# Computed data for crystals of three elements: estimated Vickers hardness and band gap

We calculated the estimated Vickers hardness and band gap of 15 crystals of three elements with PBEsol+D3(BJ) in SIESTA 5.4.2. The table collects the results. Unlike the other columns, the mean atomic mass follows directly from the formula. Band gaps from PBEsol+D3(BJ) typically fall below measured values.

```
crystal,structure,mean atomic mass (u),estimated Vickers hardness (GPa),band gap (eV)
GeSiC2,P3m1,31,25.4,2.18
AlInP2,P3m1,51,5.5,1.36
Al3As2P,Imm2,44,6.2,1.32
Al5As2P3,I-4m2,38,6.5,1.27
Ga2AsP,P-4m2,61,7.1,1.24
AlIn5P6,P3m1,66,5.0,1.08
InAlN2,P3m1,42,11.1,1.05
GaIn3P4,P-43m,67,5.4,0.98
Ga2AsP,P3m1,61,7.0,0.98
Ga3As2P,P3m1,65,6.9,0.97
AlInAs2,P3m1,73,4.7,0.71
In3BP4,P-43m,60,6.2,0.51
In2AsP,P-4m2,84,4.4,0.23
Al3P2N,P3m1,26,7.4,0.00
Al2PN,P3m1,25,8.1,0.00
```

- The estimated Vickers hardness is highest for GeSiC2 (25.4 GPa) and lowest for In2AsP (4.4 GPa).
- Crystals with a higher mean atomic mass tend to have a lower estimated Vickers hardness.
- Compared with AlInP2, Ga3As2P has the higher mean atomic mass (65 u against 51 u), yet its estimated Vickers hardness is higher, at 6.9 GPa against 5.5 GPa.
- Ga2AsP (P-4m2) is a further exception: its mean atomic mass is higher than that of Al3As2P (61 u vs. 44 u), yet its estimated Vickers hardness is higher than that of Al3As2P (7.1 GPa vs. 6.2 GPa).
- The mean estimated Vickers hardness is 6.3 GPa for the 12 crystals that contain phosphorus and 13.7 GPa for the others.